Calculated density and c-axis product of resistivity and mean free path of crystals of two elements

For 8 crystals of two elements, density and c-axis product of resistivity and mean free path were calculated with PBEsol in VASP and are tabulated below.

<table>
<tr><th>crystal</th><th>structure</th><th>density (g/cm³)</th><th>c-axis product of resistivity and mean free path (×10⁻¹⁶ Ω m²)</th></tr>
<tr><td>IrRu5</td><td>P-6m2</td><td>14.4</td><td>5.0</td></tr>
<tr><td>Ni2Pt</td><td>I4/mmm</td><td>14.3</td><td>5.4</td></tr>
<tr><td>PtRu2</td><td>P6_3/mmc</td><td>15.8</td><td>5.4</td></tr>
<tr><td>Cu3Au</td><td>I4/mmm</td><td>12.5</td><td>7.4</td></tr>
<tr><td>PdS</td><td>NiAs type</td><td>7.3</td><td>8.5</td></tr>
<tr><td>InAu2</td><td>I4/mcm</td><td>13.8</td><td>10.2</td></tr>
<tr><td>ZrIn</td><td>P4/nmm</td><td>7.6</td><td>11.9</td></tr>
<tr><td>In3Ni2</td><td>P-3m1</td><td>8.8</td><td>18.8</td></tr>
</table>

The c-axis product of resistivity and mean free path spans from 5.0 ×10⁻¹⁶ Ω m² for IrRu5 to 18.8 ×10⁻¹⁶ Ω m² for In3Ni2. A higher density mostly goes with a smaller c-axis product of resistivity and mean free path. An exception: In3Ni2 has the higher density (8.8 g/cm³ against 7.3 g/cm³ for PdS) but a larger c-axis product of resistivity and mean free path (18.8 ×10⁻¹⁶ Ω m² against 8.5 ×10⁻¹⁶ Ω m²). Mean c-axis product of resistivity and mean free path: 13.6 ×10⁻¹⁶ Ω m² for the 3 crystals that contain indium, 6.3 ×10⁻¹⁶ Ω m² for the others.